Calculations with PBEsol in VASP gave the formation energy and volume per atom shown below for 7 crystals that contain arsenic. The mean atomic mass is given for reference. It comes from the formula, not from the calculations.

```
crystal	structure	formation energy (eV/atom)	mean atomic mass (u)	volume per atom (Å³)
Cs4MgAs2Cl12	R-3m	-1.548	59.5	28.8
Zn3As2S2Cl8	C2/m	-0.718	46.2	26.9
AlGa2SbAs2	Imm2	-0.236	73.0	24.7
GaIn3As2P2	P-4m2	-0.216	78.2	25.4
In8SbAs6P	Pmm2	-0.168	95.1	28.6
MnZnAs	P4/nmm	0.107	65.1	16.4
Mn3NiAs	P4/mmm	0.783	59.7	16.8
```

- The formation energy and the volume per atom tend to move in opposite directions. Where the formation energy is higher, the volume per atom is mostly smaller.
- Compare In8SbAs6P and AlGa2SbAs2. The formation energy is -0.168 eV/atom for In8SbAs6P and -0.236 eV/atom for AlGa2SbAs2, and the volume per atom is 28.6 Å³ for In8SbAs6P and 24.7 Å³ for AlGa2SbAs2. The crystal with the higher formation energy thus has the larger volume per atom, against the tendency.
- The extremes of formation energy are 0.783 eV/atom for Mn3NiAs and -1.548 eV/atom for Cs4MgAs2Cl12.